Listed here are 12 crystals that contain phosphorus together with their effective hole mass and band gap, which were computed with GLLB-SC using GPAW 26.7.0. Before these calculations, all structures were relaxed with PBE. The mean atomic mass is fixed by the formula of each crystal and is therefore not a calculated quantity.

| crystal | structure | mean atomic mass (u) | hole mass (mₑ) | band gap (eV) |
|---|---|---|---|---|
| MgSiP2 | I-42d | 28.6 | 0.39 | 2.53 |
| GaP | zinc blende | 50.3 | 0.23 | 2.54 |
| Ga5SbP4 | Imm2 | 59.4 | 0.29 | 1.00 |
| AlGa5P6 | Cm | 46.8 | 0.25 | 2.65 |
| Al2InP3 | Cmc2_1 | 43.6 | 0.42 | 2.98 |
| Ga4B3P7 | Cm | 37.7 | 0.28 | 1.18 |
| Al2Ga4Sb3P3 | P-4m2 | 65.9 | 0.15 | 0.73 |
| ZnSnAsP | Cc | 72.5 | 0.12 | 0.64 |
| AlIn4P5 | Imm2 | 64.1 | 0.23 | 1.79 |
| BaPSe3 | P2_1/c | 81.0 | 1.25 | 3.72 |
| GaAlP2 | Pmc2_1 | 39.7 | 0.39 | 2.38 |
| MgSnP2 | I-42d | 51.2 | 0.34 | 2.41 |

There is a general tendency for the band gap to be larger in crystals whose effective hole mass is larger. This is not without exceptions. GaAlP2, whose effective hole mass of 0.39 mₑ is larger than that of AlGa5P6 (0.25 mₑ), has a band gap of 2.38 eV, which is smaller than the 2.65 eV of AlGa5P6.

The comparison of Ga5SbP4 with GaP yields an exception too, because the effective hole mass of Ga5SbP4 is larger (0.29 mₑ against 0.23 mₑ) and yet its band gap is smaller, 1.00 eV as opposed to 2.54 eV for GaP. At one end of the range stands BaPSe3, whose effective hole mass of 1.25 mₑ is the largest in the table, and at the other end ZnSnAsP, with 0.12 mₑ.